Computed formation energy and maximum zone-centre phonon frequency without LO shift of crystals that contain gallium

I calculated formation energy and maximum zone-centre phonon frequency without LO shift for 14 crystals that contain gallium with PET-MAD-S 1.6, using UPET. The results are collected in the table below.

```
crystal      structure  formation energy (eV/atom)  max. phonon at Γ, no LO shift (cm⁻¹)
Al4Ga2AsN5          Cm                      -1.011                                   753
Y2GaInN4         I-4m2                      -0.962                                   599
Al3GaInP5          R3m                      -0.601                                   470
Al2Ga4AsP5        Pmm2                      -0.572                                   460
AlGa2AsP2           Cm                      -0.557                                   424
YGa2InN4          P2/m                      -0.521                                   654
Ga6PN5              Cm                      -0.503                                   677
AlGaIn4P6           Cm                      -0.440                                   405
Ga4In3As7          R3m                      -0.388                                   267
Ga3In3SbAs5         Cm                      -0.352                                   250
Ti3Nb3Ga2         Pmm2                      -0.290                                   295
AlGa3InSb5         R3m                      -0.229                                   316
Ga2InBi2As       I-4m2                      -0.108                                   221
GaIn2P3           Cmcm                      -0.097                                   345
```

In most cases a higher formation energy goes along with a lower maximum zone-centre phonon frequency without LO shift. This does not hold for GaIn2P3 and Ga3In3SbAs5. Although GaIn2P3 has the higher formation energy (-0.097 eV/atom against -0.352 eV/atom), its maximum zone-centre phonon frequency without LO shift of 345 cm⁻¹ is higher than that of Ga3In3SbAs5, 250 cm⁻¹.